Films with (001) faces and their calculated ionisation energy, band gap and electron affinity

For 12 films with (001) faces, the ionisation energy, band gap and electron affinity given here were obtained from PBE calculations carried out with Quantum ESPRESSO 7.5.

| crystal | crystal structure | film | ionisation energy (eV) | band gap (eV) | electron affinity (eV) |
|---|---|---|---|---|---|
| Ba2PbO4(001) | I4/mmm | 20.1 Å | 4.002 | 1.209 | 2.8 |
| Ge(001) | diamond | 17.3 Å, H-capped | 4.496 | 0.351 | 4.1 |
| Ta3N5(001) | Cmcm | 10.3 Å | 4.811 | 1.259 | 3.6 |
| MgO(001) | rock salt | 12.8 Å | 5.233 | 3.584 | 1.6 |
| Bi2Se3(001) | Pnma | 17.1 Å | 5.304 | 1.002 | 4.3 |
| AgCl(001) | rock salt | 14.0 Å | 5.526 | 1.019 | 4.5 |
| KSClO3(001) | – | 7 Å, S at the surface | 6.051 | 2.167 | 3.9 |
| ScAlO3(001) | Pnma | 7.5 Å | 6.467 | 3.634 | 2.8 |
| ZnBi2O6(001) | P4_2/mnm | 5.0 Å | 6.662 | 0.425 | 6.2 |
| TeO2(001) | P2_12_12_1 | 13.2 Å | 6.929 | 2.998 | 3.9 |
| GeO2(001) | rutile | 7.3 Å | 7.082 | 0.464 | 6.6 |
| SiGeO4(001) | P2_1/c | 7.1 Å | 7.179 | 3.042 | 4.1 |

There is a general tendency for the electron affinity to be smaller in crystals whose band gap is larger. This is not without exceptions. SiGeO4(001), whose band gap of 3.042 eV is larger than that of Ba2PbO4(001) (1.209 eV), has an electron affinity of 4.1 eV, which is larger than the 2.8 eV of Ba2PbO4(001). Another case of this kind is found in AgCl(001) and Ge(001). At 1.019 eV, the band gap of AgCl(001) is larger than the 0.351 eV of Ge(001), but the electron affinity of AgCl(001), 4.5 eV, is larger than the 4.1 eV of Ge(001).